### Calculated ionisation energy and minimum direct gap, films with (10-10) faces

I computed ionisation energy and minimum direct gap for 8 films with (10-10) faces with PBE0@PBE, using GPAW 26.7.0. The results are in the table. Structural relaxation was done separately, with r2SCAN.

| crystal | crystal structure | film | ionisation energy (eV) | minimum direct gap (eV) |
|---|---|---|---|---|
| CsCaBr3(10-10) | P6_3/mmc | 20.0 Å | 7.3 | 6.510 |
| CsCdBr3(10-10) | P6_3/mmc | 6.6 Å | 6.9 | 5.109 |
| Mg4PBr5(10-10) | P-62m | 20.4 Å | 6.5 | 3.987 |
| Mg3Zn2CdTe6(10-10) | P31m | 20.1 Å | 6.3 | 3.150 |
| CdTe(10-10) | wurtzite | 7.9 Å | 6.1 | 2.772 |
| SiC(10-10) | P6_3mc | 5.3 Å, H-capped | 6.1 | 4.896 |
| AlN(10-10) | P6_3/mmc | 14.3 Å | 5.8 | 3.756 |
| ZrSiC2(10-10) | P6_3mc | 14.2 Å | 3.8 | 1.366 |

A higher ionisation energy tends to go with a larger minimum direct gap, though not in every case. One exception: Mg3Zn2CdTe6(10-10) has a higher ionisation energy than SiC(10-10), 6.3 eV against 6.1 eV, but its minimum direct gap is smaller, 3.150 eV against 4.896 eV. CsCaBr3(10-10) has the highest ionisation energy in the table, 7.3 eV. ZrSiC2(10-10) has the lowest, 3.8 eV. I split the table: 3 crystals contain bromine, with a mean ionisation energy of 6.9 eV. The rest have a mean of 5.6 eV.